# Calculated density, volume per atom and minimum direct gap of crystals of space group R-3m

The entries in the table are the density, volume per atom and minimum direct gap of 15 crystals of space group R-3m, computed with r2SCAN in VASP. The mean atomic mass in the table is not a result of the calculations but follows directly from the chemical formula.

```
crystal     density (g/cm³)  volume per atom (Å³)  mean atomic mass (u)  minimum direct gap (eV)
Rb4TeS                 3.05                45.448                    84                    2.251
Sr2TeS                 4.29                32.401                    84                    2.684
TlBiSe2                7.86                30.165                   143                    0.465
KSbS2                  3.59                26.048                    56                    1.616
AgSbS2                 5.75                21.207                    73                    1.101
GaAuS2                 6.82                20.136                    83                    1.779
SrCaO2                 4.26                15.547                    40                    4.100
K2CaC2O6               2.62                13.729                    22                    5.114
Y6ScAlN8               5.53                13.458                    45                    1.230
Sc3AlCd2O8             4.91                12.435                    37                    3.052
Y2Sc5N7                4.80                12.364                    36                    1.149
Y4HfGe3O14             6.37                11.562                    44                    4.388
Ge5SnN8                6.72                10.489                    42                    1.765
Sc2Al2InN5             5.23                10.437                    33                    2.727
B4C                    2.49                 7.380                    11                    1.840
```

There is a general tendency in the table for the mean atomic mass to be higher when the volume per atom is larger. K2CaC2O6 and Ge5SnN8 show that the rule can fail. The volume per atom is larger for K2CaC2O6 (13.729 Å³) than for Ge5SnN8 (10.489 Å³), whereas the mean atomic mass is lower for K2CaC2O6 (22 u) than for Ge5SnN8 (42 u). Among the entries, 5 crystals contain sulfur. Their volume per atom averages 29.048 Å³, while the others average 13.757 Å³. The largest volume per atom in the table belongs to Rb4TeS (45.448 Å³), the smallest to B4C (7.380 Å³).